**Crystals of space group Cm that contain phosphorus: mean nearest-neighbour distance, effective hole mass and band gap**

Below you will find 15 crystals of space group Cm that contain phosphorus, together with their mean nearest-neighbour distance, effective hole mass and band gap. These numbers were calculated using the unnamed code and PBE. The mean atomic mass is fixed by the formula alone, so it does not depend on the calculations.

| crystal | mean nearest-neighbour distance (Å) | mean atomic mass (u) | hole mass (mₑ) | band gap (eV) |
|---|---|---|---|---|
| Ga4In2As3P3 | 2.4510 | 69 | 0.095 | 0.4 |
| AlIn3B2P6 | 2.1927 | 48 | 0.224 | 0.4 |
| GaIn5P6 | 2.4976 | 69 | 0.115 | 0.5 |
| AlGa2B3P6 | 2.0850 | 32 | 0.291 | 0.5 |
| Al2GaB3P6 | 2.0874 | 28 | 0.321 | 0.6 |
| Al6AsP5 | 2.3433 | 33 | 0.306 | 0.6 |
| Ga6AsP5 | 2.3345 | 54 | 0.182 | 0.7 |
| Al3InSb2P2 | 2.4905 | 63 | 0.188 | 0.8 |
| AlGa3B2P6 | 2.1429 | 37 | 0.268 | 0.9 |
| Al4SbAs2P | 2.4579 | 51 | 0.239 | 1.0 |
| Al2In2AsP3 | 2.4549 | 56 | 0.198 | 1.0 |
| Al2Ga4As3P3 | 2.4125 | 54 | 0.212 | 1.1 |
| Al2GaAs2P | 2.4204 | 51 | 0.218 | 1.5 |
| Al5InAs5P | 2.4544 | 55 | 0.230 | 1.5 |
| GaAlP2 | 2.3809 | 40 | 0.334 | 1.6 |

The mean nearest-neighbour distance ranges from 2.0850 Å for AlGa2B3P6 up to 2.4976 Å for GaIn5P6. The mean nearest-neighbour distance and the mean atomic mass tend to rise together in this table, although not without exception.

Compare Al4SbAs2P with Ga4In2As3P3. Although Al4SbAs2P has the larger mean nearest-neighbour distance of the two (2.4579 Å and 2.4510 Å), its mean atomic mass of 51 u is lower than the 69 u of Ga4In2As3P3. Two crystals can share nearly the same mean nearest-neighbour distance and still differ in mean atomic mass: Ga4In2As3P3 has 2.4510 Å and 69 u, while Al4SbAs2P has 2.4579 Å and 51 u.